The table below lists Poisson's ratio and volume per atom for 11 crystals of space group Cm that contain oxygen, all calculated at the MACE-MPA-0 level with MACE.

| crystal | Poisson's ratio | volume per atom (Å³) |
|---|---|---|
| Hf2Si2SO7 | 0.276 | 12.587 |
| Li3AlGa2O6 | 0.291 | 10.987 |
| LiZrTiBiO6 | 0.297 | 15.443 |
| ZnSiO3 | 0.298 | 10.462 |
| Zr3Hf3N4O6 | 0.312 | 14.425 |
| Zr2SnPb3O9 | 0.314 | 14.997 |
| Sc2GeSnO7 | 0.336 | 13.806 |
| LuNb2AlO8 | 0.341 | 13.819 |
| Ca2ZnCdO4 | 0.362 | 15.765 |
| Zn5CoO6 | 0.362 | 12.380 |
| MgCu5O6 | 0.436 | 11.723 |

As far as this table goes, knowing the Poisson's ratio says little about the volume per atom. Although LiZrTiBiO6 and ZnSiO3 have nearly the same Poisson's ratio (0.297 and 0.298), their volumes per atom differ clearly, at 15.443 Å³ and 10.462 Å³.